Calculated ionisation energy, electron affinity and minimum direct gap for films with (001) faces

Let's look at 13 films with (001) faces. We use VASP 6.6.1 with PBE to calculate their ionisation energy, electron affinity and minimum direct gap, and the table sums them up. We take the crystal structures as relaxed beforehand with PBEsol, and compute everything here on top of them.

\begin{tabular}{lrrrrr}
\hline
crystal & crystal structure & film & ionisation energy (eV) & electron affinity (eV) & minimum direct gap (eV) \\
\hline
PbS(001) & rock salt & 8.9 Å & 4.346 & 3.42 & 0.93 \\
SiGe(001) & C2/c & 13.9 Å, H-capped & 4.723 & 3.74 & 0.98 \\
SnSO(001) & P2\_13 & 11.5 Å & 6.200 & 5.14 & 1.09 \\
Si(001) & diamond & 10.9 Å, H-capped & 5.020 & 3.84 & 1.18 \\
Ge(001) & diamond & 8.5 Å, H-capped & 4.789 & 3.55 & 1.24 \\
Ge2SnO6(001) & C2/c & 10.6 Å & 7.196 & 5.96 & 1.26 \\
Al4GeO8(001) & C2/m & 15.1 Å & 6.615 & 4.56 & 2.05 \\
Mg2ZnO3(001) & I4/mmm & 12.7 Å & 4.455 & 2.26 & 3.17 \\
ZrTiO4(001) & I4\_1/a & 7.8 Å & 7.380 & 4.32 & 3.20 \\
SiO2(001) & P4\_12\_12 & 7.0 Å & 8.071 & 4.55 & 3.55 \\
CsI(001) & rock salt & 11.4 Å & 5.425 & 1.45 & 3.97 \\
LaNbO4(001) & I4\_1/a & 5.7 Å & 6.760 & 2.55 & 4.22 \\
ZrSiO4(001) & I4\_1/a & 10.5 Å & 7.400 & 3.22 & 4.29 \\
\hline
\end{tabular}

ZrSiO4(001) has the largest minimum direct gap in the table, 4.29 eV, and PbS(001) has the smallest, 0.93 eV. If we compare any two crystals, the one with the higher ionisation energy most often has the larger minimum direct gap as well. One exception shows up with SnSO(001) and Mg2ZnO3(001): SnSO(001) has the higher ionisation energy (6.200 eV against 4.455 eV), and still its minimum direct gap is smaller, 1.09 eV against 3.17 eV. Now look at Ge2SnO6(001) and CsI(001), which give another exception. The ionisation energy of Ge2SnO6(001) is higher (7.196 eV versus 5.425 eV), but its minimum direct gap comes out smaller than that of CsI(001) (1.26 eV versus 3.97 eV). We get a mean minimum direct gap of 1.38 eV for the 4 crystals that contain germanium and 2.84 eV for all the others.